**Point defects in crystals that contain oxygen: maximum gap near the Fermi level and maximum atomic spin moment**

For 12 point defects in crystals that contain oxygen I give here the maximum gap near the Fermi level and maximum atomic spin moment. The values come from my own calculations with WC, run in Quantum ESPRESSO. Before these calculations I relaxed the crystal structures with a different method, PBE.

<table>
<tr><th>crystal</th><th>crystal structure</th><th>defect</th><th>max. gap near the Fermi level (eV)</th><th>max. spin moment of an atom (μB)</th></tr>
<tr><td>BiFeO3</td><td>R3c</td><td>Pb-doped, cell of 30 atoms</td><td>0.359</td><td>3.459</td></tr>
<tr><td>CoCO3</td><td>R-3c</td><td>25% Cu</td><td>0.898</td><td>2.591</td></tr>
<tr><td>LaCr2BO6</td><td>R32</td><td>Cr-on-La antisite, cell of 40 atoms</td><td>0.682</td><td>2.115</td></tr>
<tr><td>Ni2SiO4</td><td>spinel</td><td>Bi-doped, cell of 28 atoms</td><td>0.544</td><td>1.559</td></tr>
<tr><td>CaH2O2</td><td>–</td><td>12.5% F, sheet</td><td>3.897</td><td>0.850</td></tr>
<tr><td>ZrO2</td><td>P4_2/nmc</td><td>V-doped, cell of 24 atoms</td><td>2.179</td><td>0.744</td></tr>
<tr><td>LuTaSi2O8</td><td>I-4</td><td>Si vacancy (site 1 of 2), cell of 23 atoms</td><td>3.014</td><td>0.636</td></tr>
<tr><td>MgO</td><td>rock salt</td><td>H interstitial, cell of 33 atoms</td><td>2.069</td><td>0.405</td></tr>
<tr><td>AlInCdO4</td><td>R3m</td><td>Cd vacancy, cell of 27 atoms</td><td>1.010</td><td>0.355</td></tr>
<tr><td>LuAlO3</td><td>Cm</td><td>Lu vacancy (7-fold site), cell of 29 atoms</td><td>4.025</td><td>0.353</td></tr>
<tr><td>ZrSiO4</td><td>F-43m</td><td>Si vacancy, cell of 23 atoms</td><td>2.908</td><td>0.304</td></tr>
<tr><td>Ba2SrHfTi2O9</td><td>P3m1</td><td>Sr interstitial, cell of 31 atoms</td><td>2.362</td><td>0.002</td></tr>
</table>

I see a general tendency for the maximum atomic spin moment to be smaller in crystals whose maximum gap near the Fermi level is larger. The tendency does not hold for CaH2O2 with 12.5% F and the Cd vacancy in AlInCdO4: with 3.897 eV the maximum gap near the Fermi level of CaH2O2 with 12.5% F is larger than the 1.010 eV of the Cd vacancy in AlInCdO4, while the maximum atomic spin moment of CaH2O2 with 12.5% F, 0.850 μB, is larger than that of the Cd vacancy in AlInCdO4, 0.355 μB. I also find the tendency broken by CoCO3 with 25% Cu and Bi-doped Ni2SiO4. The maximum gap near the Fermi level of CoCO3 with 25% Cu is larger, 0.898 eV compared with 0.544 eV for Bi-doped Ni2SiO4, but its maximum atomic spin moment is larger, at 2.591 μB against 1.559 μB. The largest maximum gap near the Fermi level in the table belongs to the Lu vacancy in LuAlO3 (4.025 eV), the smallest to Pb-doped BiFeO3 (0.359 eV).